### Crystals that contain nitrogen: shear modulus, mean nearest-neighbour distance and elastic constant C12

The values in the table come from PET-MAD-S 1.6 calculations in UPET 0.3.1 and give the shear modulus, mean nearest-neighbour distance and elastic constant C12 of 20 crystals that contain nitrogen.

| crystal | shear modulus (GPa) | mean nearest-neighbour distance (Å) | C12 (GPa) |
|---|---|---|---|
| Sc3InN4 (I4/mmm) | 138.46 | 2.244 | 104 |
| TiWN (P4/nmm) | 101.12 | 2.181 | 239 |
| Ta4CN (P312) | 125.59 | 2.161 | 159 |
| Sc3Al2InN6 (P3m1) | 60.80 | 2.002 | 115 |
| HfNbCN (P4/mmm) | 148.44 | 2.247 | 216 |
| Hf2GeN4 (I-42d) | 99.88 | 1.918 | 148 |
| CsMg4AsN2 (P4/mmm) | 26.82 | 2.398 | 13 |
| TaMoN2 (P-6m2) | 136.30 | 2.190 | 202 |
| ZrV5CN5 (P3m1) | 179.29 | 2.065 | 179 |
| Ge3Sn3N8 (R3) | 67.32 | 1.890 | 93 |
| Ti2VC2N (I4mm) | 164.29 | 2.107 | 184 |
| Al5BP2N4 (P3m1) | 93.68 | 1.893 | 85 |
| NaMoN3 (cubic perovskite) | 66.40 | 2.135 | 26 |
| Li5GaTeN2 (P4/mmm) | 24.36 | 2.114 | 13 |
| Nb2Si2CN (P4mm) | 95.80 | 2.031 | 193 |
| ZrHf3N4 (Pm-3m) | 129.11 | 2.274 | 78 |
| Y2ScAlN4 (R3m) | 105.46 | 2.281 | 125 |
| TaAlCN (P3m1) | 89.87 | 1.990 | 97 |
| ScAl2In3N6 (P31m) | 71.59 | 1.987 | 123 |
| YSc2GaN4 (R3m) | 105.81 | 2.241 | 124 |

ZrV5CN5 has the highest shear modulus in the table, 179.29 GPa, and Li5GaTeN2 has the lowest, 24.36 GPa. Crystals with a higher shear modulus tend to have a higher elastic constant C12 as well, though the relation is not strict. Sc3InN4 and Nb2Si2CN go against this tendency: Sc3InN4 has the higher shear modulus (138.46 GPa against 95.80 GPa), yet its elastic constant C12 is lower (104 GPa against 193 GPa). Some of these crystals exist only on paper, and calculations of this kind do not show which of them can be made.